## Table of band gaps for crystals that contain aluminium

For 15 crystals that contain aluminium we computed the band gaps at the PBE+D3 level in SIESTA. The results are given in the following table. For the structures, we relied on a prior relaxation with PBEsol. Unlike the other columns, the mean atomic mass is simply worked out from the formula.

```
crystal      structure  mean atomic mass (u)  band gap (eV)
Al2GaInO6           R3                  33.5           3.21
AlN           wurtzite                  20.5           4.35
AlGaIn2As4         I-4                  78.3           0.58
GaAlN2            R-3m                  31.2           2.32
AlGa2InO6           Cm                  37.7           2.32
Al3Ga2InAs6         Pm                  65.4           0.92
AlGa2AsP2         P3m1                  50.5           1.57
Al5GaP6           Pmm2                  32.5           1.56
GaAl3As4          P3m1                  56.3           1.29
Al7Ga2As6P3         Cm                  48.4           1.44
AlGaIn2P4          I-4                  56.3           1.68
Al3GaIn2N6          Cm                  38.7           1.63
LaAlO3            R-3c                  42.8           4.02
Al3BAs4           P3m1                  48.9           0.34
Al3In2As5           C2                  68.5           1.19
```

Of all the crystals listed, AlN has the largest band gap at 4.35 eV, while Al3BAs4 has the smallest at 0.34 eV. As a rule of thumb for this table, the higher the mean atomic mass, the smaller the band gap, although the trend is not strict. The trend does not hold for LaAlO3 and Al5GaP6. The mean atomic mass is 42.8 u for LaAlO3 and 32.5 u for Al5GaP6, while the band gap is 4.02 eV for LaAlO3, which is larger than the 1.56 eV of Al5GaP6. The 3 crystals that contain oxygen have a mean band gap of 3.18 eV, compared with 1.57 eV for the others.